We calculated the Debye temperature and heat capacity at 300 K of 9 crystals that contain sulfur with PBEsol, using VASP, and the results are given below.

| crystal | elastic Debye temperature (K) | isobaric heat capacity at 300 K (J/(K·mol of atoms)) |
|---|---|---|
| OsS2 (Pa-3) | 529.96 | 20.85 |
| ScCuS2 (P3m1) | 404.43 | 22.93 |
| MgS (zinc blende) | 352.49 | 21.96 |
| La4PS3 (Pm-3m) | 326.73 | 23.95 |
| Zn2SeS (P3m1) | 305.00 | 23.24 |
| ZnSO4 (I-4) | 259.13 | 16.54 |
| La2TeS (P4/mmm) | 244.52 | 25.04 |
| Y2Tl2Te3S (Cm) | 189.93 | 24.87 |
| Cd4Te3S (Cm) | 166.86 | 24.15 |

For Debye temperature, the extremes were OsS2 at 529.96 K and Cd4Te3S at 166.86 K. On the whole, the Debye temperature fell as the heat capacity at 300 K rose, though not in every case. This did not hold for ScCuS2 and ZnSO4. ScCuS2 had a higher heat capacity at 300 K (22.93 J/(K·mol of atoms), against 16.54 J/(K·mol of atoms) for ZnSO4), and yet its Debye temperature was higher: 404.43 K against 259.13 K. A close match in heat capacity at 300 K between La4PS3 and Cd4Te3S, 23.95 J/(K·mol of atoms) and 24.15 J/(K·mol of atoms), did not carry over to the Debye temperature, which was 326.73 K and 166.86 K. Taken as a group, the 3 crystals that contain tellurium averaged 200.44 K in Debye temperature, the remaining ones 362.96 K.